For 15 crystals that contain oxygen, we calculated formation energy, volume per atom and minimum direct gap with PBE as implemented in CP2K 2026.2, and the results are collected below. The mean atomic mass simply comes from the formula and is not an output of the calculations. Measured volumes are usually slightly smaller than those from PBE. The densities here are therefore likely slightly too low.

| crystal | structure | formation energy (eV/atom) | mean atomic mass (u) | volume per atom (Å³) | minimum direct gap (eV) |
|---|---|---|---|---|---|
| YTaSi2O8 | I-4m2 | -2.94 | 37.83 | 11.22 | 3.486 |
| ZrO2 | P4_2/nmc | -3.40 | 41.07 | 11.60 | 4.135 |
| LuGaO3 | R32 | -2.56 | 58.54 | 12.09 | 2.832 |
| Mg4ZrHfO8 | C2/m | -2.93 | 35.35 | 12.17 | 4.170 |
| MgO | zinc blende | -2.43 | 20.15 | 12.63 | 3.128 |
| KScZr2O6 | I-42m | -3.03 | 36.25 | 13.22 | 3.054 |
| MgHf2O5 | Cmcm | -3.35 | 57.66 | 13.33 | 5.032 |
| MgTi2PbO6 | I4mm | -2.52 | 42.32 | 13.73 | 2.546 |
| La4Hf3O12 | R-3 | -3.52 | 67.53 | 13.78 | 4.403 |
| Ba3ZrTi2O9 | Pmm2 | -3.16 | 49.53 | 14.21 | 2.571 |
| Ti4SN4O | Cm | -1.59 | 29.56 | 17.09 | 1.994 |
| SrSnO2 | R3m | -1.82 | 59.58 | 19.67 | 2.401 |
| TiSiO4 | I-4 | -2.85 | 23.32 | 20.98 | 4.131 |
| LuTaO4 | Pmn2_1 | -3.17 | 69.99 | 21.34 | 4.529 |
| Y2Te2O | P-6m2 | -1.90 | 89.80 | 27.98 | 0.881 |

At one end of the minimum direct gap range we find MgHf2O5 with 5.032 eV, and at the other end Y2Te2O with 0.881 eV. There is a clear tendency in the table for a higher formation energy to come with a smaller minimum direct gap. Look at TiSiO4 and Ba3ZrTi2O9 to see that the rule is not strict: TiSiO4 has a higher formation energy (-2.85 eV/atom against -3.16 eV/atom), but a larger minimum direct gap (4.131 eV against 2.571 eV). A mean minimum direct gap of 4.535 eV holds for the 3 crystals that contain hafnium, while the rest average 2.974 eV.